Calculations with PBEsol in GPAW with local orbitals have given us the minimum direct gap and electron affinity of 12 films with (11-20) faces, which are set out in the table below. Structural relaxation had already been carried out with PBE before these values were calculated.

```
crystal,crystal structure,film,minimum direct gap (eV),electron affinity (eV)
TlBiSe2(11-20),R-3m,8.6 Å,1.33,3.463
Al5Ga3B2N10(11-20),–,"8 Å, B at the surface",2.11,3.266
SrZn2Sb2(11-20),P-3m1,9.1 Å,0.83,3.115
InN(11-20),wurtzite,7.1 Å,0.64,4.895
MgCd2Te2Se(11-20),P3m1,4.5 Å,2.33,3.423
Pb3TeSeS(11-20),P3m1,4.4 Å,1.63,3.217
GaInSb2(11-20),P3m1,6.8 Å,0.97,4.252
GeSn3C2(11-20),P3m1,3.8 Å,0.68,4.149
Al2SbAs(11-20),P3m1,8.4 Å,1.42,3.706
Sc2Al5Ga3N10(11-20),–,"8 Å, Sc at the surface",2.31,2.120
GaAlN2(11-20),–,"8 Å, Ga at the surface",2.04,3.736
AlGa2As2P(11-20),P3m1,6.0 Å,0.56,4.858
```

Among these crystals, MgCd2Te2Se(11-20) has the largest minimum direct gap, at 2.33 eV, while AlGa2As2P(11-20) has the smallest, at 0.56 eV. There is a general tendency for the electron affinity to be smaller where the minimum direct gap is larger, even if not every crystal follows it. The comparison between GaAlN2(11-20) and SrZn2Sb2(11-20) runs the other way. Although the minimum direct gap of GaAlN2(11-20) is larger, at 2.04 eV against 0.83 eV, its electron affinity is larger, at 3.736 eV against 3.115 eV. MgCd2Te2Se(11-20) and Sc2Al5Ga3N10(11-20) have almost the same minimum direct gap (2.33 eV and 2.31 eV), yet their electron affinity differs clearly, at 3.423 eV and 2.120 eV.